Computed density and mean nearest-neighbour distance for a set of crystals of space group Fm-3m

Using SevenNet at the SevenNet-l3i5 level, we have calculated the density and mean nearest-neighbour distance of 9 crystals of space group Fm-3m. The results are collected in the table below. The mean atomic mass is not a calculated quantity but follows directly from the chemical formula.

| crystal | mean atomic mass (u) | density (g/cm³) | mean nearest-neighbour distance (Å) |
|---|---|---|---|
| Ag3Sn | 110.6 | 9.331 | 2.946 |
| K2ReBr6 | 82.6 | 4.077 | 2.810 |
| Y6AlGaC2 | 65.4 | 4.667 | 2.643 |
| KNa2ScF6 | 24.4 | 2.219 | 2.302 |
| Ba2YNbO6 | 55.2 | 5.843 | 2.250 |
| Ba2ScNbO6 | 50.9 | 5.832 | 2.225 |
| Sr2ZnReO6 | 52.3 | 6.712 | 2.128 |
| Sr2MnCoO6 | 38.5 | 5.401 | 2.103 |
| Sr2FeH6 | 26.3 | 3.803 | 1.849 |

- Across the table, the mean nearest-neighbour distance spans from 1.849 Å in Sr2FeH6 up to 2.946 Å in Ag3Sn.
- In broad terms, the mean atomic mass tends to be higher where the mean nearest-neighbour distance is larger.
- Comparing KNa2ScF6 with Sr2ZnReO6 illustrates a departure from the trend. With a mean nearest-neighbour distance of 2.302 Å against 2.128 Å, KNa2ScF6 might be expected to follow the pattern, yet its mean atomic mass of 24.4 u is lower than the 52.3 u found for Sr2ZnReO6.